## Films with (001) faces: calculated ionisation energy and band gap

For 7 films with (001) faces, we calculated the ionisation energy and band gap using PBE as implemented in CP2K, and the results are collected here.

| crystal | crystal structure | film | ionisation energy (eV) | band gap (eV) |
|---|---|---|---|---|
| SiGeO4(001) | P2_1/c | 4.7 Å | 7.3 | 1.47 |
| SiO2(001) | – | 8 Å, Si at the surface | 7.0 | 2.40 |
| Ge(001) | diamond | 4.3 Å, H-capped | 5.4 | 2.04 |
| PtSnSe(001) | P2_13 | 9.5 Å | 5.1 | 0.45 |
| PbSe(001) | rock salt | 18.6 Å | 4.6 | 0.90 |
| Sc2AlN3(001) | – | 13 Å, Sc at the surface | 3.1 | 0.18 |
| YScAlN3(001) | – | 13 Å, Y at the surface | 1.7 | 0.27 |

The band gap ranges from 0.18 eV for Sc2AlN3(001) to 2.40 eV for SiO2(001). As a general tendency, the ionisation energy is higher in crystals whose band gap is larger. The trend does not hold for SiO2(001) and SiGeO4(001). Although SiO2(001) has the larger band gap (2.40 eV versus 1.47 eV), its ionisation energy of 7.0 eV is lower than the 7.3 eV of SiGeO4(001).